# Calculated effective electron mass, band gap and effective hole mass for crystals that contain sulfur

The table below gives the effective electron mass, band gap and effective hole mass of 7 crystals that contain sulfur, as calculated with RPBE in GPAW. The calculations were done on structures that had previously been relaxed with PBE.

| crystal | structure | electron mass (mₑ) | band gap (eV) | hole mass (mₑ) |
|---|---|---|---|---|
| LiGaS2 | R3m | 0.216 | 0.819 | 0.9 |
| LiInS2 | R3m | 0.206 | 0.796 | 0.8 |
| Li2TaNbS6 | R3 | 1.245 | 1.175 | 0.8 |
| NaLaHf2S6 | Amm2 | 0.401 | 0.950 | 0.8 |
| Al3GaS6 | R3 | 0.706 | 1.952 | 0.7 |
| Ge8Sn4Te8SeS3 | P3m1 | 0.307 | 0.579 | 0.1 |
| Ge8Sn4Te8Se3S | P3m1 | 0.294 | 0.560 | 0.1 |

The effective electron mass is largest for Li2TaNbS6 (1.245 mₑ) and smallest for LiInS2 (0.206 mₑ). A tendency can be seen for the effective electron mass to be larger where the band gap is larger. This does not hold for LiGaS2 and Ge8Sn4Te8SeS3. The band gap of LiGaS2 is larger (0.819 eV against 0.579 eV), but its effective electron mass is smaller, at 0.216 mₑ against 0.307 mₑ.